# Band gap and mean nearest-neighbour distance of crystals that contain oxygen

This table holds 14 crystals that contain oxygen. For each one it gives the band gap and mean nearest-neighbour distance, as calculated with PBE+D3(BJ) in the unnamed plane-wave code.

| crystal | structure | band gap (eV) | mean nearest-neighbour distance (Å) |
|---|---|---|---|
| ZnCu2SnO4 | P4mm | 0.00 | 2.00 |
| Cu2SiPbO4 | Pmmm | 0.00 | 2.07 |
| W2S3O3 | Cmm2 | 0.00 | 1.99 |
| CdSnO2 | Pm | 0.42 | 2.16 |
| ZnO | wurtzite | 0.78 | 1.98 |
| W3MoS6O2 | Cm | 0.80 | 2.23 |
| CaMg2HgO4 | R3m | 1.31 | 2.23 |
| ZnPb3O4 | I4mm | 1.71 | 2.14 |
| Ta2O5 | P2_1/m | 3.00 | 1.86 |
| CdMoTeO6 | P-42_1m | 3.09 | 1.87 |
| Sr2ZrHfO6 | P4/mmm | 3.56 | 2.24 |
| ZrHf2SnO8 | I-42m | 3.68 | 2.04 |
| ZrHf3O8 | I-42m | 4.47 | 2.07 |
| HfO2 | P4_2/nmc | 4.67 | 2.07 |

Of all crystals here, Sr2ZrHfO6 has the largest mean nearest-neighbour distance. Its value is 2.24 Å. The smallest mean nearest-neighbour distance belongs to Ta2O5, with 1.86 Å. In this table, the band gap and the mean nearest-neighbour distance show no clear relation.